Crystals of three elements: Young's modulus, elastic constant C44 and formation energy

We calculated Young's modulus, elastic constant C44 and formation energy for 8 crystals of three elements with PBEsol+D3, using GPAW 26.7.0, and put the results in the table below.

```
crystal   structure  Young's modulus (GPa)  C44 (GPa)  formation energy (eV/atom)
GeSeS          P3m1                  55.98       11.7                     -0.2624
Mg3ZnSe4      P-43m                  45.91       24.4                     -1.0641
SiGeC6        P-4m2                 575.74      285.4                      0.6303
Ga3AsP2        P3m1                 119.43       41.6                     -0.3554
In2BiAs       P-4m2                  46.22       21.3                     -0.0329
Zn3Te2Se      I-4m2                  66.36       34.4                     -0.4375
CsNa2As     Heusler                  11.67        0.8                     -0.3282
Cd3Te2Se      I-4m2                  38.10       19.5                     -0.3950
```

SiGeC6 has the highest elastic constant C44 here, 285.4 GPa. At the other end is CsNa2As, with 0.8 GPa. In most cases, a crystal with a higher Young's modulus also has a higher elastic constant C44. GeSeS and Mg3ZnSe4 don't follow the trend. The Young's modulus of GeSeS is 55.98 GPa, that of Mg3ZnSe4 45.91 GPa, yet GeSeS has the lower elastic constant C44: 11.7 GPa against 24.4 GPa.